**Crystals of three elements and their minimum optical phonon frequency, maximum zone-centre phonon frequency without LO shift and volume per atom**

Below you'll find minimum optical phonon frequency, maximum zone-centre phonon frequency without LO shift and volume per atom for 14 crystals of three elements. These are calculated values. I used UPET 0.3.1 with PET-OMAD-S.

```
crystal,min. optical phonon at Γ (cm⁻¹),"max. phonon at Γ, no LO shift (cm⁻¹)",volume per atom (Å³)
ScGaN2 (R-3m),147.01,627,10.279
Si3GeC4 (P3m1),143.67,881,10.728
Ta5NbC6 (C2/m),85.93,696,10.959
Zr4C3O (Cmmm),170.48,635,12.465
CaHfN2 (I4_1/amd),-169.48,545,12.596
Ag6RhIr (P-6m2),80.21,210,15.860
LiMoSe2 (R-3m),157.05,319,17.014
Sr2HN (R-3m),120.56,715,19.125
ZnAgSb (half-Heusler),89.19,145,21.269
Ga5Sb4As (P4/mmm),-34.71,142,21.792
BaNiSe3 (P6_3/mmc),35.99,253,22.826
ZrSnS4 (Imma),36.16,328,22.930
Al3GaSb4 (I-42m),63.27,328,28.986
Sn5Te4Se (I4/mmm),-56.34,121,30.073
```

If you sort by maximum zone-centre phonon frequency without LO shift, the volume per atom mostly drops as you go. A higher maximum zone-centre phonon frequency without LO shift tends to mean a smaller volume per atom. Compare Al3GaSb4 with ZnAgSb. Al3GaSb4 has a higher maximum zone-centre phonon frequency without LO shift (328 cm⁻¹ against 145 cm⁻¹). Its volume per atom, though, is larger: 28.986 Å³ against 21.269 Å³. About the phonon table: negative frequencies there are really imaginary frequencies. They show that this form of the structure is not stable.